The table lists 7 elemental crystals with their density and volume per atom, calculated with r2SCAN in ABINIT.

```json
[
  {"crystal": "B (Pm-3m)", "density (g/cm³)": 2.7, "volume per atom (Å³)": 6.7},
  {"crystal": "Ru (hcp)", "density (g/cm³)": 12.4, "volume per atom (Å³)": 13.5},
  {"crystal": "Rh (hcp)", "density (g/cm³)": 12.4, "volume per atom (Å³)": 13.8},
  {"crystal": "Si (Fmmm)", "density (g/cm³)": 3.1, "volume per atom (Å³)": 15.1},
  {"crystal": "Ge (Imma)", "density (g/cm³)": 6.5, "volume per atom (Å³)": 18.7},
  {"crystal": "Ge (hcp)", "density (g/cm³)": 6.4, "volume per atom (Å³)": 18.9},
  {"crystal": "As (R-3m)", "density (g/cm³)": 5.6, "volume per atom (Å³)": 22.1}
]
```

Volume per atom: maximum for As (22.1 Å³), minimum for B (6.7 Å³). No tendency linking the density to the volume per atom can be made out from these values. Relation used: density = mean atomic mass / volume per atom. For mass in u and volume in Å³, a factor of 1.6605 converts the result to g/cm³.